### Results for crystals that contain palladium: formation energy, density of states near the Fermi level and mean nearest-neighbour distance

For 8 crystals that contain palladium we calculated the formation energy, density of states near the Fermi level and mean nearest-neighbour distance with PBEsol in GPAW, and the results are in the table below. The mean atomic mass is not a calculated result. It follows directly from the formula.

| crystal | structure | mean atomic mass (u) | formation energy (eV/atom) | DOS within 0.2 eV of the Fermi level (states/eV per atom) | mean nearest-neighbour distance (Å) |
|---|---|---|---|---|---|
| Co3Pd2MoSi3 | Amm2 | 63.32 | -0.5013 | 0.74 | 2.333 |
| Co2Pd2Si5Ge | P4mm | 54.38 | -0.2514 | 0.54 | 2.507 |
| CoPdPtSi3 | P4mm | 74.11 | -0.3525 | 0.52 | 2.521 |
| PdPtRuSi3 | P4mm | 81.14 | -0.4104 | 0.41 | 2.578 |
| InPdSi | I4mm | 83.11 | -0.1659 | 0.41 | 2.681 |
| AuPdSnSb | P3m1 | 135.97 | -0.3372 | 0.40 | 2.752 |
| Ag7Pd | Pmm2 | 107.69 | -0.0143 | 0.29 | 2.820 |
| Lu2Pd2Pb | P4/mbm | 154.00 | -0.8183 | 0.54 | 2.835 |

On the whole, the mean atomic mass and the mean nearest-neighbour distance go up together: a higher mean atomic mass tends to come with a larger mean nearest-neighbour distance. The trend breaks for Co3Pd2MoSi3 and Co2Pd2Si5Ge. Co3Pd2MoSi3 has a mean atomic mass of 63.32 u and Co2Pd2Si5Ge one of 54.38 u, yet the mean nearest-neighbour distance is 2.333 Å for Co3Pd2MoSi3 and 2.507 Å for Co2Pd2Si5Ge, so smaller for Co3Pd2MoSi3. Of all crystals in the table, Lu2Pd2Pb has the largest mean nearest-neighbour distance (2.835 Å) and Co3Pd2MoSi3 the smallest mean nearest-neighbour distance (2.333 Å).